The table below lists the minimum direct gaps of 10 crystals that contain cadmium, calculated with G0W0@PBE in VASP. Structural relaxation was carried out separately, with PBEsol, prior to these calculations. The mean atomic mass is not a result of the calculations. It follows directly from the chemical formula.

| crystal | structure | minimum direct gap (eV) | mean atomic mass (u) |
|---|---|---|---|
| ZnCd2Te2Se | P3m1 | 1.018 | 104.1 |
| Cd4Te2SeS | P3m1 | 0.710 | 102.0 |
| ZnCdSe2 | R3m | 1.546 | 83.9 |
| ZnCdSe2 | P-4m2 | 1.580 | 83.9 |
| BaCdF4 | R-3m | 7.083 | 54.3 |
| ZnCdF4 | Cmmm | 6.146 | 42.3 |
| Li2ZnCdP2 | R3m | 1.661 | 42.3 |
| ZnCdGe2O6 | R3 | 3.683 | 41.9 |
| CdTiO3 | Imma | 3.453 | 41.7 |
| BaCdFeH6 | F-43m | 1.869 | 34.6 |

- A larger minimum direct gap mostly goes with a lower mean atomic mass in this table.
- An exception: BaCdF4 has a larger minimum direct gap than BaCdFeH6 (7.083 eV and 1.869 eV), but the mean atomic mass of BaCdF4, 54.3 u, is higher than that of BaCdFeH6, 34.6 u.
- The minimum direct gap is largest for BaCdF4 and smallest for Cd4Te2SeS, at 7.083 eV and 0.710 eV respectively.
- The 4 crystals that contain selenium have a mean minimum direct gap of 1.214 eV. The others have a mean of 3.982 eV.